What follows is a table of 12 point defects in crystals that contain tin. The distance to the site's neighbours and maximum gap near the Fermi level in it were calculated at the r2SCAN level with VASP.

| crystal | crystal structure | defect | mean distance to neighbours (Å) | max. gap near the Fermi level (eV) |
|---|---|---|---|---|
| Si5SnC6 | Cm | B-doped, cell of 36 atoms | 1.80 | 2.3 |
| Cu2ZnSnS4 | I-42m | Bi-doped, cell of 32 atoms | 2.63 | 0.4 |
| Sn3TeSe8 | – | Bi-doped, sheet, cell of 36 atoms | 2.94 | 0.6 |
| SnC | P6_3mc | N-doped, cell of 32 atoms | 2.20 | 0.5 |
| HfSnO4 | Pmn2_1 | 6.25% N | 2.13 | 1.5 |
| ZrSn3O8 | Immm | Si-doped, cell of 24 atoms | 1.87 | 2.5 |
| Si7Sn | P-43m | In-doped, cell of 32 atoms | 2.56 | 0.3 |
| TiSn4S10 | – | 5% Cl, sheet | 2.68 | 1.0 |
| SnO2 | – | 7.14% P, sheet | 2.53 | 1.6 |
| CdCu2SnS4 | I-42m | Ga-doped, cell of 32 atoms | 2.30 | 0.5 |
| SiGeSn2O8 | Cmmm | Al-doped, cell of 24 atoms | 1.93 | 2.8 |
| GeSn2Te2Se | P3m1 | S-doped, cell of 24 atoms | 3.11 | 0.3 |

If you take the 4 entries that contain oxygen, their maximum gap near the Fermi level averages 2.1 eV. For the others the average is 0.7 eV. Looking down the columns, crystals with a larger maximum gap near the Fermi level usually show a smaller distance to the site's neighbours. Bi-doped Sn3TeSe8 and In-doped Si7Sn go against the trend. The maximum gap near the Fermi level is larger for Bi-doped Sn3TeSe8 (0.6 eV versus 0.3 eV), but the distance to the site's neighbours of Bi-doped Sn3TeSe8 (2.94 Å) is larger than that of In-doped Si7Sn (2.56 Å).